# Maximum zone-centre phonon frequency without LO shift and minimum optical phonon frequency of crystals of three elements

Below are 12 crystals of three elements. Their maximum zone-centre phonon frequency without LO shift and minimum optical phonon frequency were calculated using PET-OMAD-S as implemented in UPET 0.3.1. The mean atomic mass is not a calculated result but follows from the formula.

```
crystal   structure  max. phonon at Γ, no LO shift (cm⁻¹)  mean atomic mass (u)  min. optical phonon at Γ (cm⁻¹)
MgNi3B        Pm-3m                                   654                  42.2                            81.20
Ti4Al3Ga       Cmmm                                   329                  42.8                           144.64
K6ICl5         Cmmm                                   184                  44.9                            30.86
ZrSO         P4/nmm                                   567                  46.4                           163.19
WMoO6          P2_1                                  1003                  47.0                            62.36
Nb4V2C3       P-3m1                                   641                  56.6                            39.07
ZrSiTe       P4/nmm                                   321                  82.3                            83.17
Li2HgSn       F-43m                                   279                  83.3                           106.39
Ga3BiAs2      I-4m2                                   239                  94.7                            46.93
In2CuIr      P4/mmm                                   198                 121.4                            98.41
Hg5TeSe4       Imm2                                   172                 144.6                            13.62
AgAu2Sn        Cmcm                                   155                 155.1                            10.62
```

The maximum zone-centre phonon frequency without LO shift ranges from 155 cm⁻¹ for AgAu2Sn to 1003 cm⁻¹ for WMoO6. Crystals with a higher maximum zone-centre phonon frequency without LO shift tend to have a lower mean atomic mass. The tendency does not hold for ZrSiTe against K6ICl5: the maximum zone-centre phonon frequency without LO shift is higher for ZrSiTe (321 cm⁻¹ against 184 cm⁻¹), whereas its mean atomic mass is higher (82.3 u against 44.9 u). A second case of this kind involves WMoO6 and Ti4Al3Ga: with a maximum zone-centre phonon frequency without LO shift of 1003 cm⁻¹ against 329 cm⁻¹, WMoO6 has the higher maximum zone-centre phonon frequency without LO shift of the two, but a mean atomic mass of 47.0 u, which is higher than the 42.8 u found for Ti4Al3Ga.